A look at formation energy, Drude plasma energy and volume per atom in crystals of space group Pm-3m that contain nitrogen

Here are 8 crystals of space group Pm-3m that contain nitrogen with their formation energy, Drude plasma energy and volume per atom. Every value comes from a PBE calculation run in VASP 6.6.1.

```
crystal  formation energy (eV/atom)  Drude plasma energy (eV)  volume per atom (Å³)
Mg3CdN                        -0.34                     4.368                  16.7
YSc3N                         -0.52                     4.001                  20.1
CdCo3N                         0.03                     3.472                  11.4
CdNi3N                        -0.07                     3.257                  11.5
V3CdN                         -0.37                     3.157                  13.0
Sc3AlN                        -1.08                     2.991                  17.3
Sc3InN                        -1.12                     2.870                  17.9
Ca3GeN                        -0.74                     2.798                  22.4
```

Here formation energy and Drude plasma energy go hand in hand. Where the formation energy is higher, the Drude plasma energy is usually higher too. Compare CdCo3N with Mg3CdN. CdCo3N has a higher formation energy, 0.03 eV/atom against -0.34 eV/atom, and still its Drude plasma energy, at 3.472 eV, is lower than that of Mg3CdN, at 4.368 eV. Mg3CdN has the highest Drude plasma energy in the table, at 4.368 eV, and Ca3GeN the lowest, at 2.798 eV.